Transverse speed of sound, density and mean nearest-neighbour distance of crystals that contain tin

Calculations with PET-OMat-S, run in UPET 0.3.1, gave the transverse speed of sound, density and mean nearest-neighbour distance of 11 crystals that contain tin, which are listed in the table. The mean atomic mass in the table was not a result of the calculations but followed from the formula of each crystal.

```
crystal             mean atomic mass (u)  transverse speed of sound (km/s)  density (g/cm³)  mean nearest-neighbour distance (Å)
Si14GeSn (P-42m)                    36.5                               4.4            2.837                                2.390
Si8Ge3Sn (P1)                       46.8                               3.8            3.494                                2.395
Cd2SnS3 (P-3m1)                     73.3                               2.2            5.472                                2.792
ZrGeSnC (P3m1)                      73.6                               2.3            6.060                                2.296
GeSn4PbTe6 (C2/m)                  126.7                               1.8            6.502                                3.128
CoNiSn2 (Pnnm)                      88.8                               2.3            8.501                                2.595
ScTaSn2 (Pmn2_1)                   115.8                               1.8            8.720                                2.840
CuAg2Sn (P3m1)                      99.5                               1.0            8.889                                2.773
Co3CuAg2Sn2 (Pmm2)                  86.7                               1.9            9.435                                2.685
CuAu2Sn3 (Cm)                      135.6                               1.6           10.054                                2.723
CuAuPt4Sn2 (Amm2)                  159.8                               1.4           15.776                                2.780
```

The transverse speed of sound ranged from 1.0 km/s for CuAg2Sn to 4.4 km/s for Si14GeSn, so these two crystals had the lowest and the highest transverse speed of sound in the set. A higher mean atomic mass tended to go with a lower transverse speed of sound in this set. The tendency did not hold for GeSn4PbTe6 and CuAg2Sn. Although the mean atomic mass of GeSn4PbTe6 was higher (126.7 u, compared with 99.5 u), its transverse speed of sound came out higher (1.8 km/s, compared with 1.0 km/s).